Computed mean nearest-neighbour distance and density of states near the Fermi level for films with (110) faces

The mean nearest-neighbour distance and density of states near the Fermi level of 6 films with (110) faces were calculated with PBEsol in VASP, and the results are collected in the following table.

```
crystal       crystal structure                    film  mean nearest-neighbour distance (Å)  DOS within 0.2 eV of the Fermi level (states/eV per atom)
Co(110)                     fcc                   6.1 Å                                 2.35                                                       1.20
MgAlPd2(110)                  –  9 Å, Mg at the surface                                 2.56                                                       0.34
TiCoSi(110)                   –  8 Å, Ti at the surface                                 2.29                                                       0.78
Fe2Ni(110)                 Cmme                   3.5 Å                                 2.29                                                       1.04
CoPt(110)                P4/mmm                   3.8 Å                                 2.46                                                       1.55
HfN(110)              rock salt                   4.8 Å                                 2.19                                                       0.64
```

Among these crystals, MgAlPd2(110) has the largest mean nearest-neighbour distance (2.56 Å) and HfN(110) the smallest mean nearest-neighbour distance (2.19 Å). A comparison of the density of states near the Fermi level and mean nearest-neighbour distance columns reveals no consistent trend.